Data brief on crystals that contain lithium: band gap on the k-point mesh and net spin moment per atom

This brief covers 12 crystals that contain lithium. The band gap on the k-point mesh and net spin moment per atom in the table come from my r2SCAN calculations in VASP. I used structures that had already been relaxed with PBE+U. Zero stands for any gap under 0.1 eV.

| crystal | structure | gap on the k-point mesh (eV) | net moment per atom (μB) |
|---|---|---|---|
| LiNiCuO2 | Pnma | 0.00 | 0.401 |
| LiFe2Ni3O8 | R3m | 0.00 | 0.214 |
| LiTi2MnF10 | Fdd2 | 0.00 | 0.286 |
| Li2FeCoF7 | Imma | 0.24 | 0.182 |
| Li2MnCoF7 | C2/m | 0.27 | 0.273 |
| Li6MnNi2O6 | C2/c | 1.05 | 0.000 |
| LiGa3Co2O8 | Pmna | 1.18 | 0.000 |
| Li2V4O11 | C2/m | 1.40 | 0.000 |
| LiMnAgF4 | P4_122 | 1.45 | 0.713 |
| Li2Co5Si4O14 | P-1 | 1.65 | 0.120 |
| LiNi2O2F | P4/nmm | 2.35 | 0.000 |
| Li2MgFeF7 | Ima2 | 2.75 | 0.455 |

In this table, the band gap on the k-point mesh and the net spin moment per atom show no clear relation. The 7 crystals that contain oxygen have a mean net spin moment per atom of 0.105 μB. The others average 0.382 μB.